Crystals of space group P4/nmm that contain oxygen: mean nearest-neighbour distance and density

In the table below, 10 crystals of space group P4/nmm that contain oxygen are listed together with their mean nearest-neighbour distance and density, which were calculated with PET-OMat-S using UPET. The mean atomic mass is included for reference. It is obtained from the formula, not from the calculations.

```
crystal    mean nearest-neighbour distance (Å)  mean atomic mass (u)  density (g/cm³)
PrIO                                     2.749                  94.6             5.64
LaMnBiO                                  2.685                 104.7             7.26
PrBrO                                    2.674                  78.9             5.42
PrClO                                    2.623                  64.1             5.52
LaBiSe2O                                 2.621                 104.4             6.73
CeBiS2O                                  2.559                  85.8             6.43
SnSO                                     2.411                  55.6             5.61
LaNiAsO                                  2.371                  72.1             6.83
WO3                                      1.920                  58.0             6.71
Li2TiGeO5                                1.826                  23.8             3.55
```

Crystals with a larger mean nearest-neighbour distance mostly have a higher mean atomic mass as well. This does not hold for PrBrO and LaBiSe2O. The mean nearest-neighbour distance of PrBrO is larger (2.674 Å against 2.621 Å), but its mean atomic mass is lower (78.9 u against 104.4 u). For PrClO and LaBiSe2O, the mean nearest-neighbour distance is almost equal (2.623 Å and 2.621 Å), while the mean atomic mass is clearly not (64.1 u and 104.4 u). No statement on whether all of these crystals can be made follows from calculations of this kind, and some of them exist only on paper.